# Calculated density of states near the Fermi level, distance to the site's neighbours and change in volume per atom, phosphorus-doped crystals

This entry records the density of states near the Fermi level, distance to the site's neighbours and change in volume per atom of 16 phosphorus-doped crystals. The values came from PBE+D3(BJ) calculations run in the unnamed plane-wave code.

| crystal | crystal structure | defect | DOS within 0.4 eV of the Fermi level (states/eV per atom) | mean distance to neighbours (Å) | change in volume (%) |
|---|---|---|---|---|---|
| VWO4 | P-6m2 | P-doped, cell of 24 atoms | 0.356 | 2.399 | 3.30 |
| NbSbS4 | P-6m2 | P-doped, cell of 24 atoms | 0.528 | 2.632 | 1.97 |
| TiTaMo2S8 | Pmm2 | P-doped, cell of 48 atoms | 0.424 | 2.332 | 1.24 |
| TaMoS4 | P-6m2 | P-doped, cell of 54 atoms | 0.379 | 2.429 | −0.23 |
| TaW2MoS8 | Pmm2 | P-doped, cell of 24 atoms | 0.278 | 2.446 | −0.23 |
| TaMoSeS3 | P3m1 | P-doped, cell of 24 atoms | 0.371 | 2.456 | −0.26 |
| Hf2Te2SeS | Cm | P-doped, cell of 24 atoms | 0.226 | 2.516 | −0.40 |
| ReMoSe2S2 | Cm | P-doped, cell of 24 atoms | 0.333 | 2.438 | −0.45 |
| Sn2TeSeS2 | P3m1 | P-doped, cell of 36 atoms | 0.259 | 2.595 | −0.51 |
| VPtTe2Se2 | Pm | P-doped, cell of 24 atoms | 0.483 | 2.440 | −0.52 |
| NbMoSe2S2 | P-6m2 | P-doped, cell of 24 atoms | 0.408 | 2.425 | −0.60 |
| Nb2WMoS8 | Pmm2 | P-doped, cell of 24 atoms | 0.483 | 2.439 | −0.67 |
| Ta2Mo2Te3S5 | Cm | P-doped, cell of 24 atoms | 0.514 | 2.451 | −0.96 |
| ZrPtSe2S2 | P-3m1 | P-doped, cell of 48 atoms | 0.153 | 2.555 | −1.01 |
| ZrVS4 | P-6m2 | P-doped, +1% biaxial strain in the (0001) plane, cell of 24 atoms | 0.478 | 2.558 | −1.33 |
| TaPt3Se6S2 | Pm | P-doped, cell of 36 atoms | 0.250 | 2.436 | −1.47 |

Of the crystals in the table, P-doped NbSbS4 had the highest density of states near the Fermi level (0.528 states/eV per atom) and P-doped ZrPtSe2S2 the lowest density of states near the Fermi level (0.153 states/eV per atom). Across these crystals, the density of states near the Fermi level showed no clear dependence on the change in volume per atom. The 3 crystals that contain niobium had a mean density of states near the Fermi level of 0.473 states/eV per atom. The others had a mean of 0.346 states/eV per atom.